## Minimum direct gap, ionisation energy and electron affinity across films that contain silicon

For 9 films that contain silicon, the minimum direct gap, ionisation energy and electron affinity given below were calculated at the LDA level using VASP 6.6.1. All calculations start from geometries previously relaxed with r2SCAN.

\begin{tabular}{lrrrrr}
\hline
crystal & crystal structure & film & minimum direct gap (eV) & ionisation energy (eV) & electron affinity (eV) \\
\hline
Si3Sn(100) & P2/m & 5.7 Å, H-capped & 1.24 & 4.99 & 3.771 \\
SiC(11-20) & wurtzite & 9.2 Å, H-capped & 2.70 & 5.20 & 2.506 \\
ThSiO4(110) & I4\_1/amd & 7.6 Å & 4.00 & 7.27 & 3.278 \\
Al2SiGeO7(010) & Cm & 7.8 Å & 2.94 & 7.64 & 4.767 \\
SiO2(100) & rutile & 4.2 Å & 4.72 & 9.20 & 4.484 \\
GeSiC2(100) & P-4m2 & 11.0 Å, H-capped & 1.92 & 4.82 & 3.001 \\
SiGe2(101) & I4\_1/amd & 7.7 Å, H-capped & 1.26 & 4.63 & 3.471 \\
SiGe(100) & Iba2 & 6.8 Å, H-capped & 0.97 & 4.40 & 3.800 \\
Si2Ge(11-20) & P3m1 & 7.8 Å, H-capped & 1.13 & 4.73 & 3.605 \\
\hline
\end{tabular}

In general, the minimum direct gap is larger where the ionisation energy is higher, although the trend is not strict. The tendency does not hold for Si3Sn(100) compared with GeSiC2(100). Although the ionisation energy of Si3Sn(100) is higher, 4.99 eV as opposed to 4.82 eV, its minimum direct gap of 1.24 eV is smaller than the 1.92 eV of GeSiC2(100). Among the crystals listed, SiO2(100) has the largest minimum direct gap (4.72 eV) and SiGe(100) the smallest (0.97 eV).